Calculations with PBEsol in Quantum ESPRESSO 7.5 supplied the density of states near the Fermi level and formation energy for the 19 crystals that contain germanium listed here.

```
crystal             DOS within 0.2 eV of the Fermi level (states/eV per atom)  formation energy (eV/atom)
TiSiGe (Fdd2)                                                           0.362                     −0.5761
CaGeBP (P4/nmm)                                                         0.273                     −0.2833
NiPd3Si2Ge2 (Pm)                                                        0.266                     −0.5078
Zn3Ni3Ge2 (Pm)                                                          0.387                     −0.1495
Si5Ge2SnC2 (R3m)                                                        0.270                      0.4460
Nb3Ge (Pm-3n)                                                           1.387                     −0.3328
CoPd3Si2Ge2 (P4mm)                                                      0.230                     −0.4234
Ge3Sn (P3m1)                                                            0.097                      0.0551
Ge4Sn2Pb3C (Imm2)                                                       0.181                      0.4917
Ti2Si3Ge (Amm2)                                                         0.815                     −0.4243
CoNiSiGe (P2_1/m)                                                       0.367                     −0.4650
Cr3Mo3Ge2 (R32)                                                         0.681                     −0.1405
Zr2SiGe (Pmmm)                                                          0.436                     −0.6572
Ge3Sn (Fm-3m)                                                           0.586                      0.2449
HfTiSi3Ge (C2)                                                          0.334                     −0.5763
Zr2Ge3Sn2C (R3m)                                                        0.425                      0.2603
Si3Ge2Sn5 (R3m)                                                         0.101                      0.1096
BaGe2 (I4_1/amd)                                                        0.379                     −0.5573
FeSiGe (Ima2)                                                           0.469                     −0.2460
```

- The highest formation energy in the table belongs to Ge4Sn2Pb3C (0.4917 eV/atom), the lowest to Zr2SiGe (−0.6572 eV/atom).
- Within this set, density of states near the Fermi level and formation energy vary without an evident link.
- A close match in density of states near the Fermi level does not guarantee a close match in formation energy. NiPd3Si2Ge2 and Si5Ge2SnC2 lie at 0.266 states/eV per atom and 0.270 states/eV per atom in the one, yet at −0.5078 eV/atom and 0.4460 eV/atom in the other.
- For the 3 members of the table that contain carbon, the mean formation energy comes to 0.3993 eV/atom. The other crystals reach a mean of −0.3081 eV/atom.